Crystals of two elements and their calculated density, band gap and volume per atom

For 9 crystals of two elements, the density, band gap and volume per atom given below were obtained from r2SCAN calculations performed in GPAW. The mean atomic mass follows from the formula alone and was not calculated.

```
crystal,structure,density (g/cm³),band gap (eV),volume per atom (Å³),mean atomic mass (u)
InP,wurtzite,4.71,1.08,25.73,72.9
CsBr,CsCl type,4.37,5.18,40.47,106.4
Mg3Sb2,P-3m1,3.99,0.70,26.34,63.3
NaI,rock salt,3.67,4.44,33.90,74.9
CaO,rock salt,3.35,4.24,13.89,28.0
RbCl,CsCl type,3.29,5.77,30.49,60.5
BP,zinc blende,2.97,1.42,11.68,20.9
Li2Se,antifluorite,2.85,3.48,18.05,31.0
KBr,rock salt,2.75,5.08,35.94,59.5
```

The lowest density in the table is that of KBr (2.75 g/cm³), and the highest density is that of InP (4.71 g/cm³). A higher mean atomic mass generally goes with a higher density in this set. Comparing KBr with CaO gives a counterexample. The mean atomic mass of KBr (59.5 u) exceeds that of CaO (28.0 u), while the density of KBr (2.75 g/cm³) is lower than that of CaO (3.35 g/cm³). The volume per atom is 35.94 Å³ for KBr and 13.89 Å³ for CaO. This difference outweighs the heavier atoms of KBr, which is why KBr is the less dense crystal.